**Crystals that contain germanium, mean nearest-neighbour distance and Fermi velocity from calculation**

Table contents: mean nearest-neighbour distance and Fermi velocity of 8 crystals that contain germanium, from PBEsol calculations performed with Quantum ESPRESSO 7.5.

```
crystal   structure  mean nearest-neighbour distance (Å)  mean Fermi velocity (×10⁵ m/s)
GeC       rock salt                                2.170                            6.93
NbSiGeC        P3m1                                2.080                            5.84
InGe      CsCl type                                3.048                           12.36
TiRu2Ge      P4/mmm                                2.607                            3.35
TiPdGe2        Pmm2                                2.632                            3.65
Mo2SiGe     Heusler                                2.645                            4.43
NiRuSiGe       P4mm                                2.478                            4.94
VGe2Sb          R3m                                2.571                            2.50
```

The mean nearest-neighbour distance ranges from 2.080 Å for NbSiGeC to 3.048 Å for InGe. No clear relation between mean nearest-neighbour distance and Fermi velocity is apparent in this set.